This section collects distance to the site's neighbours, density of states near the Fermi level and change in volume per atom for 10 point defects in crystals that contain silicon. All values are my own PBEsol results from Quantum ESPRESSO 7.5.

```
crystal     crystal structure                      defect  mean distance to neighbours (Å)  DOS within 0.4 eV of the Fermi level (states/eV per atom)  change in volume (%)
WSiC2                    P3m1  Nb-doped, cell of 32 atoms                            2.094                                                       0.33                 0.775
Si2GeC2                   R3m                      25% In                            2.124                                                       0.13                10.164
Si2GeC                    R3m                      25% Sb                            2.229                                                       0.26                18.105
Si4Ge3C                   R3m                      25% Al                            2.454                                                       0.21                 0.911
Pd6SiGe2                  P-6  Al-doped, cell of 27 atoms                            2.524                                                       0.26                −0.138
LaRu2Si2               I4/mmm                      10% Sb                            2.557                                                       0.48                 2.356
Ni2PtIrSi4                 Pm                    12.5% As                            2.563                                                       0.29                 1.815
Hf2TiIrSi4                 Pm                    12.5% Zr                            2.652                                                       0.47                 0.310
HfVSi                  P4/nmm                      25% Zr                            2.714                                                       0.50                 0.629
Mo3Si                   Pm-3n                     8.33% W                            2.824                                                       0.47                 0.184
```

As a rule, a higher density of states near the Fermi level goes with a larger distance to the site's neighbours in this table, with some exceptions. Nb-doped WSiC2 and Si4Ge3C with 25% Al go against this: Nb-doped WSiC2 has the higher density of states near the Fermi level of the two (0.33 states/eV per atom against 0.21 states/eV per atom), yet its distance to the site's neighbours is smaller (2.094 Å against 2.454 Å). Of all entries, HfVSi with 25% Zr shows the highest density of states near the Fermi level (0.50 states/eV per atom) and Si2GeC2 with 25% In the lowest (0.13 states/eV per atom).